### Crystals that contain germanium: Poisson's ratio, longitudinal speed of sound, estimated Vickers hardness and bulk modulus

Calculations with MACE-MPA-0 in MACE gave the Poisson's ratio, longitudinal speed of sound, estimated Vickers hardness and bulk modulus listed here. The table holds 11 crystals that contain germanium.

\begin{tabular}{lrrrrr}
\hline
crystal & structure & Poisson's ratio & longitudinal speed of sound (km/s) & estimated Vickers hardness (GPa) & bulk modulus (GPa) \\
\hline
Si5GeSn2C2 & Cm & 0.3079 & 5.70 & 5.70 & 85.7 \\
Si7GeC8 & R3m & 0.2071 & 10.82 & 23.03 & 209.6 \\
Ge3Sn3N8 & Imm2 & 0.2816 & 6.80 & 14.57 & 188.8 \\
SiGe4Sn & P2\_1 & 0.2699 & 4.74 & 5.26 & 64.0 \\
SiGe7Sn2C10 & C2 & 0.2677 & 7.34 & 14.91 & 179.6 \\
Si2Ge3Sn & Imm2 & 0.2949 & 4.80 & 4.62 & 64.3 \\
Ge5SnN8 & R-3m & 0.2279 & 7.48 & 19.38 & 193.0 \\
Ge3N4 & I-43d & 0.2859 & 7.38 & 13.60 & 180.4 \\
Si6GeSn & P-42m & 0.2890 & 6.25 & 5.80 & 78.3 \\
Si5Ge6Sn & Cm & 0.2799 & 5.26 & 5.39 & 69.2 \\
SiGe & zinc blende & 0.2603 & 5.86 & 6.48 & 75.2 \\
\hline
\end{tabular}

Crystals with a higher bulk modulus mostly have a higher longitudinal speed of sound as well. Compare Si5GeSn2C2 with Si6GeSn. Si5GeSn2C2 has the higher bulk modulus: 85.7 GPa against 78.3 GPa. Its longitudinal speed of sound is lower, though: 5.70 km/s against 6.25 km/s. Group the crystals. 8 of them contain silicon, with a mean bulk modulus of 103.2 GPa. The others give a mean of 187.4 GPa. The bulk modulus ranges from 64.0 GPa for SiGe4Sn to 209.6 GPa for Si7GeC8.